**On the gap between filled and empty levels and maximum shift of a host atom of point defects in crystals that contain germanium**

For 13 point defects in crystals that contain germanium, the gap between filled and empty levels and maximum shift of a host atom were calculated with PBEsol, using VASP. The results are collected in the following table.

| crystal | crystal structure | defect | gap between filled and empty levels (eV) | max. shift of a host atom (Å) |
|---|---|---|---|---|
| Si2GeN4 | P2_1/m | N vacancy (site 2 of 4), cell of 27 atoms | 0.00 | 0.149 |
| RuGe | CsCl type | Ge-on-Ru antisite, cell of 32 atoms | 0.00 | 0.073 |
| Si4Ge5Pb | I-4 | O interstitial, cell of 31 atoms | 0.30 | 0.472 |
| Si3GeO8 | C2 | Ge-on-Si antisite (site 2 of 2), cell of 24 atoms | 4.54 | 0.152 |
| SiGeSn2O8 | P2/m | Sn-on-Si antisite, cell of 48 atoms | 1.55 | 0.214 |
| Si2Ge3SnN8 | C2 | Ge-on-Si antisite, cell of 28 atoms | 1.86 | 0.102 |
| SiGe3O8 | C2 | O vacancy (site 4 of 4), cell of 23 atoms | 3.91 | 0.525 |
| Ge3SnTe4 | Cm | Te vacancy (site 1 of 3), cell of 23 atoms | 0.00 | 3.111 |
| CdGeAs2 | I-42d | Cd vacancy, cell of 31 atoms | 0.00 | 0.385 |
| Si2GeSn | Pmm2 | Si-on-Ge antisite, cell of 32 atoms | 0.03 | 0.036 |
| Mg2Ge | antifluorite | Ge-on-Mg antisite, cell of 24 atoms | 0.00 | 0.012 |
| Si8GeSn3 | Cm | Sn-on-Si antisite (site 4 of 8), cell of 36 atoms | 0.00 | 0.186 |
| SiGe5 | Cm | Ge-on-Si antisite, +1.5% biaxial strain in the (11-20) plane, cell of 24 atoms | 0.00 | 0.046 |

The values of the maximum shift of a host atom were scattered without a clear pattern when set against the gap between filled and empty levels. Among the crystals of the table, the Te vacancy in Ge3SnTe4 had the largest maximum shift of a host atom, at 3.111 Å, and the Ge-on-Mg antisite in Mg2Ge the smallest, at 0.012 Å.